## The formation energy and volume per atom of crystals that contain germanium

In the following table, 15 crystals that contain germanium are compared by their formation energy and volume per atom, each value calculated with SevenNet-0 in SevenNet.

| crystal | formation energy (eV/atom) | volume per atom (Å³) |
|---|---|---|
| Sr2Ge (P6_3/mmc) | -0.4587 | 32.7 |
| Ge11Sn (Cm) | 0.0147 | 24.8 |
| CoSiGe (half-Heusler) | -0.3119 | 13.8 |
| CoSiGe (P4/mmm) | -0.3367 | 13.9 |
| LiYZn4Ge4 (P4mm) | -0.2341 | 19.0 |
| HfSi2GeO8 (I-4) | -2.4826 | 9.5 |
| Sr2MgGe2O7 (P-42_1m) | -2.4491 | 15.3 |
| Ti2TaPd3Si2Ge (Pm) | -0.7437 | 15.3 |
| ScVGe4 (F222) | -0.3407 | 16.5 |
| ThPd2Ge2 (I4/mmm) | -0.8223 | 19.3 |
| Co4GeAs (P-6m2) | -0.1025 | 11.7 |
| ThPt2Ge2 (P4/nmm) | -0.9379 | 19.4 |
| TiSiGe2N4O2 (P1) | -1.1681 | 14.3 |
| RuGe (P2_13) | -0.3502 | 14.7 |
| Cd2SiGeP4 (I-4) | -0.1694 | 22.5 |

Ge11Sn has the highest formation energy in the table, 0.0147 eV/atom, and HfSi2GeO8 the lowest formation energy, -2.4826 eV/atom. Judging from these values, volume per atom and formation energy are not related in any evident manner. Averaged over the 3 crystals that contain oxygen, the formation energy is -2.0333 eV/atom. For the remaining crystals the mean is -0.3995 eV/atom.